## Crystals that contain tin compared by Poisson's ratio and elastic constant C33

For 10 crystals that contain tin we computed the Poisson's ratio and elastic constant C33 at the PET-OMAD-S level in UPET 0.3.1. The results are given in the following table.

| crystal | Poisson's ratio | C33 (GPa) |
|---|---|---|
| LiCdSn (P6_3/mmc) | 0.37 | 83.85 |
| Cd3Sn3B2C2 (P-6m2) | 0.34 | 129.45 |
| Sn4PbSe5 (I4/mmm) | 0.31 | 129.47 |
| K2HgSnTe4 (I-42m) | 0.30 | 44.06 |
| WSn2 (P6_222) | 0.30 | 259.29 |
| SnPbSe2 (R-3m) | 0.29 | 60.06 |
| SiSn (P3m1) | 0.29 | 106.55 |
| CaIn2Sn (P4/mmm) | 0.29 | 67.69 |
| Si4GeSn (I-4m2) | 0.28 | 108.84 |
| SiGe7Sn4 (P3m1) | 0.28 | 109.35 |

The Poisson's ratio does not follow the elastic constant C33 in any obvious way here. Of all the crystals listed, WSn2 has the highest elastic constant C33 at 259.29 GPa, while K2HgSnTe4 has the lowest at 44.06 GPa.